I ran HSE06@PBE calculations in GPAW for 14 crystals that contain fluorine, and the table gives the band gaps that came out of them. The crystal structures used here had already been relaxed with PBE. Unlike the other columns, the mean atomic mass follows from the formula alone.

```
crystal              mean atomic mass (u)  band gap (eV)
Rb2GeF6 (P-3m1)                        40           8.09
Cs4TaBiF12 (P-3m1)                     64           4.64
Ba3Mg2CdB3O9F3 (R3)                    38           5.17
SrClF (P4/nmm)                         47           7.34
BaMgF4 (P4/mmm)                        40           7.11
Rb2ClF (P4/mbm)                        56           5.68
BeF2 (fluorite)                        16           8.26
Cd3Br2Cl2F2 (Fmmm)                     67           3.31
HfSn3F10 (Pmmm)                        52           3.34
CsTlSnF6 (P3m1)                        63           6.32
CsRbGeF6 (F-43m)                       45           8.25
CdPb2F6 (I4/mmm)                       71           5.22
CaZnF4 (P4/mmm)                        30           6.30
Ca3MgF8 (Immm)                         25           8.83
```

Of all the crystals here, Ca3MgF8 has the largest band gap (8.83 eV), while Cd3Br2Cl2F2 has the smallest (3.31 eV). A higher mean atomic mass usually goes with a smaller band gap here. Compare SrClF with Ba3Mg2CdB3O9F3. Although SrClF has the higher mean atomic mass, 47 u against 38 u, its band gap of 7.34 eV is larger than that of Ba3Mg2CdB3O9F3, 5.17 eV. The mean band gap is 4.57 eV for the 3 crystals that contain cadmium and 6.74 eV for all other crystals here.